Calculated estimated Vickers hardness and Poisson's ratio for crystals of space group P3m1 that contain germanium

The numbers below are calculated, not measured. They give estimated Vickers hardness and Poisson's ratio for 8 crystals of space group P3m1 that contain germanium, from PET-OMAD-S runs in UPET 0.3.1.

```json
[
  {"crystal": "Si3GeSn2", "estimated Vickers hardness (GPa)": 4.26, "Poisson's ratio": 0.30},
  {"crystal": "Si4GeC", "estimated Vickers hardness (GPa)": 8.65, "Poisson's ratio": 0.26},
  {"crystal": "GeSn", "estimated Vickers hardness (GPa)": 3.46, "Poisson's ratio": 0.30},
  {"crystal": "SiGe4Sn", "estimated Vickers hardness (GPa)": 4.86, "Poisson's ratio": 0.28},
  {"crystal": "Si2Ge", "estimated Vickers hardness (GPa)": 7.17, "Poisson's ratio": 0.25},
  {"crystal": "Si7Ge", "estimated Vickers hardness (GPa)": 7.31, "Poisson's ratio": 0.26},
  {"crystal": "Si2Ge3C", "estimated Vickers hardness (GPa)": 7.68, "Poisson's ratio": 0.26},
  {"crystal": "Si7GeC8", "estimated Vickers hardness (GPa)": 25.67, "Poisson's ratio": 0.18}
]
```

There is a rough inverse trend. A higher Poisson's ratio mostly comes with a lower estimated Vickers hardness. The trend breaks for Si4GeC and Si2Ge. Their Poisson's ratios are 0.26 and 0.25, their estimated Vickers hardnesses 8.65 GPa and 7.17 GPa. So Si4GeC has the higher Poisson's ratio but a higher estimated Vickers hardness. The 3 crystals that contain tin have a mean Poisson's ratio of 0.29. The others average 0.24.